CP2K 2026.2 calculations with optB88-vdW give the mean nearest-neighbour distance and band gap of the 9 crystals of space group P2_1/m listed here. The column of mean atomic mass follows directly from each formula.

| crystal | mean nearest-neighbour distance (Å) | band gap (eV) | mean atomic mass (u) |
|---|---|---|---|
| Mo2Te3Se | 2.7173 | 0.00 | 109 |
| Si2SnN4 | 1.7781 | 2.21 | 33 |
| HfSeS | 2.5928 | 0.80 | 97 |
| PdPtSiGe | 2.4763 | 0.00 | 101 |
| Si2PbN4 | 1.7901 | 0.90 | 46 |
| W2Te3Se | 2.7220 | 0.00 | 138 |
| Sn2Te | 2.8691 | 0.00 | 122 |
| Si2GeN4 | 1.7547 | 3.51 | 26 |
| GeSnTe | 2.7369 | 0.00 | 106 |

A higher mean atomic mass tends to go with a larger mean nearest-neighbour distance. The trend does not hold for Mo2Te3Se and GeSnTe: with a higher mean atomic mass (109 u against 106 u), Mo2Te3Se has a smaller mean nearest-neighbour distance (2.7173 Å against 2.7369 Å).